**Maximum gap near the Fermi level and maximum atomic spin moment for a set of point defects in crystals that contain chromium**

For 10 point defects in crystals that contain chromium, the table gives the maximum gap near the Fermi level and maximum atomic spin moment as calculated with PBE in CP2K.

| crystal | crystal structure | defect | max. gap near the Fermi level (eV) | max. spin moment of an atom (μB) |
|---|---|---|---|---|
| CrBiO3 | R32 | O vacancy (2-fold site), cell of 29 atoms | 0.22 | 3.11 |
| CrCuGe2O6 | R3 | Ti-doped, cell of 40 atoms | 0.24 | 3.25 |
| CrGeTe3 | – | 16.7% V, sheet | 0.32 | 3.62 |
| CrAgSe2 | R3m | Cl-doped, cell of 28 atoms | 0.43 | 3.47 |
| Cr4AlCuS8 | F-43m | S vacancy (next to 1 Al and 3 Cr), cell of 27 atoms | 0.44 | 3.41 |
| CrAuO2 | R-3m | Cr vacancy, cell of 27 atoms | 0.51 | 2.75 |
| CrF3 | R-3c | Cr vacancy, cell of 31 atoms | 0.73 | 2.98 |
| CrAuS2 | R-3m | O interstitial, cell of 29 atoms | 0.82 | 3.28 |
| CrInH2O4 | Pm | In vacancy, cell of 31 atoms | 0.98 | 2.70 |
| CaCrO4 | I4_1/amd | Cr-on-Ca antisite, cell of 36 atoms | 1.27 | 3.50 |

The maximum gap near the Fermi level does not follow the maximum atomic spin moment in any evident way in this table. The maximum atomic spin moment is almost equal for Cl-doped CrAgSe2 and the Cr-on-Ca antisite in CaCrO4, at 3.47 μB and 3.50 μB. Their maximum gap near the Fermi level differs clearly: 0.43 eV against 1.27 eV.